### Mean nearest-neighbour distance and band gap of films with (110) faces that contain oxygen

PBEsol calculations in GPAW give the mean nearest-neighbour distance and band gap of the 17 films with (110) faces that contain oxygen listed here.

| crystal | crystal structure | film | mean nearest-neighbour distance (Å) | band gap (eV) |
|---|---|---|---|---|
| ZnO(110) | rock salt | 9.1 Å | 2.04 | 0.000 |
| TaAlO4(110) | I4_1md | 9.2 Å | 1.87 | 3.007 |
| GeO2(110) | I-42d | 7.2 Å | 1.73 | 2.197 |
| MgV2O6(110) | C2/m | 6.5 Å | 1.71 | 2.533 |
| SiCO4(110) | C222_1 | 4.4 Å | 1.43 | 6.236 |
| TaO2(110) | I4_1/amd | 7.1 Å | 1.92 | 0.000 |
| SiGeO4(110) | I4_1md | 4.3 Å | 1.75 | 3.157 |
| TaBiO4(110) | I4_1/amd | 10.5 Å | 1.92 | 3.027 |
| SrO(110) | rock salt | 3.6 Å | 2.29 | 1.935 |
| YVO4(110) | I4_1/amd | 10.1 Å | 1.80 | 2.733 |
| CdO(110) | rock salt | 6.6 Å | 2.24 | 0.000 |
| IrO2(110) | Pa-3 | 6.9 Å | 1.93 | 0.000 |
| TiO2(110) | rutile | 6.5 Å | 1.85 | 2.401 |
| Mg2ZnHgO4(110) | – | 8 Å, Hg at the surface | 2.09 | 0.000 |
| CaSO4(110) | F-43m | 9.0 Å | 1.59 | 4.197 |
| NaNO2(110) | Imm2 | 11.9 Å | 1.55 | 2.416 |
| Mg2Cd3O5(110) | – | 8 Å, Mg at the surface | 2.16 | 0.000 |

In most cases, the crystals with the larger band gap have the smaller mean nearest-neighbour distance. One exception is TaBiO4(110). Its band gap is larger than that of GeO2(110), 3.027 eV against 2.197 eV, but its mean nearest-neighbour distance is larger, 1.92 Å against 1.73 Å.